Table of calculated distance to the site's neighbours, maximum gap near the Fermi level and maximum atomic spin moment: antimony-doped crystals

The table collects the calculated distance to the site's neighbours, maximum gap near the Fermi level and maximum atomic spin moment of 15 antimony-doped crystals, obtained with PBE as implemented in VASP.

| crystal | crystal structure | defect | mean distance to neighbours (Å) | max. gap near the Fermi level (eV) | max. spin moment of an atom (μB) |
|---|---|---|---|---|---|
| K2Te | Immm | Sb-doped, +1% biaxial strain in the (110) plane, cell of 24 atoms | 3.62 | 1.16 | 0.3 |
| CsLaS2 | R-3m | Sb-doped, cell of 28 atoms | 3.25 | 1.42 | 0.3 |
| Zn6TeS5 | P3m1 | Sb-doped, cell of 36 atoms | 2.80 | 0.29 | 0.3 |
| Al2SeS | – | Sb-doped, sheet, cell of 36 atoms | 2.71 | 1.25 | 0.2 |
| ZnS | P6_3mc | Sb-doped, cell of 32 atoms | 2.70 | 1.20 | 0.2 |
| SiPbB2O6 | R-3 | Sb-doped, cell of 40 atoms | 2.58 | 2.87 | 0.4 |
| FeS2 | Pnnm | Sb-doped, cell of 24 atoms | 2.44 | 0.29 | 0.2 |
| CaSnB2O6 | R-3 | Sb-doped, cell of 40 atoms | 2.16 | 2.04 | 0.3 |
| ZnSiO3 | R32 | Sb-doped, cell of 40 atoms | 2.12 | 1.45 | 0.2 |
| ZrHfO4 | P-4m2 | Sb-doped, cell of 24 atoms | 2.10 | 1.99 | 0.2 |
| LiSi2N3 | Cmc2_1 | Sb-doped, cell of 36 atoms | 2.08 | 1.91 | 0.2 |
| Si3GeO8 | Immm | Sb-doped, cell of 48 atoms | 2.05 | 2.28 | 0.3 |
| Li4TiO4 | Cmcm | Sb-doped, cell of 36 atoms | 2.01 | 2.08 | 0.2 |
| SiO2 | R32 | Sb-doped, cell of 27 atoms | 1.99 | 3.40 | 0.2 |
| Sc2Si2O7 | C2/m | Sb-doped, cell of 33 atoms | 1.98 | 1.99 | 0.2 |

Averaged over the 5 crystals that contain sulfur, the maximum gap near the Fermi level is 0.89 eV. For the other crystals, the average is 2.12 eV. An inverse relation between maximum gap near the Fermi level and distance to the site's neighbours is seen: the crystals with a larger maximum gap near the Fermi level mostly show a smaller distance to the site's neighbours. One deviation is seen for Sb-doped SiPbB2O6 compared with Sb-doped LiSi2N3: the maximum gap near the Fermi level is larger for Sb-doped SiPbB2O6 (2.87 eV) than for Sb-doped LiSi2N3 (1.91 eV), whereas the distance to the site's neighbours of Sb-doped SiPbB2O6 (2.58 Å) is larger than that of Sb-doped LiSi2N3 (2.08 Å).